# Electron affinity and ionisation energy for films that contain carbon

We calculated the electron affinity and ionisation energy of 6 films that contain carbon. The method was optB88-vdW, and the program was CP2K 2026.2. The results are in the table. Before these calculations, the structures were relaxed with PBE.

```
crystal        crystal structure              film  electron affinity (eV)  ionisation energy (eV)
Ge4SnC(11-20)               P3m1             7.8 Å                     4.4                    4.56
VGaC2(10-10)              P6_3mc            11.4 Å                     3.9                    4.04
TiSiC2(11-20)             P6_3mc             8.0 Å                     3.7                    4.60
Si2GeC(11-20)               P3m1             6.9 Å                     4.5                    4.63
NbSiC2(11-20)                R3m             6.4 Å                     4.4                    4.44
SiC(10-10)              wurtzite  10.7 Å, H-capped                     2.0                    5.06
```

Ionisation energy and electron affinity showed no clear relation in this table. The ionisation energy ranged from 4.04 eV for VGaC2(10-10) to 5.06 eV for SiC(10-10).